Below are 12 crystals of two elements, each with its Fermi velocity and minimum optical phonon frequency as calculated with rVV10 in VASP.

```
crystal	mean Fermi velocity (×10⁵ m/s)	min. optical phonon at Γ (cm⁻¹)
PdSn (NiAs type)	7.57	93
InAg3 (Cu3Au type)	11.69	85
WSe3 (ReO3 type)	5.53	-78
NbRu3 (Cu3Au type)	4.61	137
NbTe2 (R3m)	2.36	92
CoI2 (CdI2 type)	1.13	60
CoSn (NiAs type)	3.10	136
FeTe (P4/nmm)	2.72	82
CrSe2 (P-3m1)	3.71	136
CrTe2 (P-3m1)	5.05	99
NbN (NiAs type)	4.19	165
HfTe2 (CdI2 type)	3.85	83
```

The minimum optical phonon frequency ranges from -78 cm⁻¹ for WSe3 up to 165 cm⁻¹ for NbN. The Fermi velocity and the minimum optical phonon frequency vary here without any clear connection.

One thing to read off this table: a negative frequency here is an imaginary frequency written with a minus sign. Where one appears, the structure is not stable in this form.